The table lists the lattice parameter a, density and formation energy of 9 crystals of space group P-31m, calculated with rev-vdW-DF2 in CP2K. The mean atomic mass requires no calculation beyond the formula, so it is not a computed result.

| crystal | mean atomic mass (u) | a (Å) | density (g/cm³) | formation energy (eV/atom) |
|---|---|---|---|---|
| BiI3 | 147.4 | 7.61 | 5.561 | −0.8022 |
| AlPbTe3 | 123.4 | 7.53 | 6.254 | −0.1649 |
| YI3 | 117.4 | 7.48 | 4.608 | −1.7814 |
| SbI3 | 125.6 | 7.48 | 4.933 | −0.6687 |
| ScI3 | 106.4 | 7.17 | 4.633 | −1.6160 |
| AsI3 | 113.9 | 7.15 | 4.961 | −0.5267 |
| AlGeTe3 | 96.5 | 7.03 | 5.218 | −0.2573 |
| GeSn2Se6 | 87.1 | 6.65 | 5.575 | −0.2327 |
| Pt2SnS6 | 77.9 | 6.25 | 6.186 | −0.5535 |

The largest lattice parameter a in the table belongs to BiI3 (7.61 Å), the smallest to Pt2SnS6 (6.25 Å). There is a tendency for a larger lattice parameter a to go with a higher mean atomic mass. The trend does not hold everywhere. Compared with SbI3, AlPbTe3 has a larger lattice parameter a (7.53 Å against 7.48 Å), but its mean atomic mass is lower (123.4 u against 125.6 u). A steady rise in lattice parameter a is seen in AsI3 7.15 Å, SbI3 7.48 Å, BiI3 7.61 Å, where one element moves down its group and the rest stays unchanged. Of the crystals listed, 5 contain iodine. Their mean lattice parameter a is 7.38 Å, while that of the others is 6.87 Å.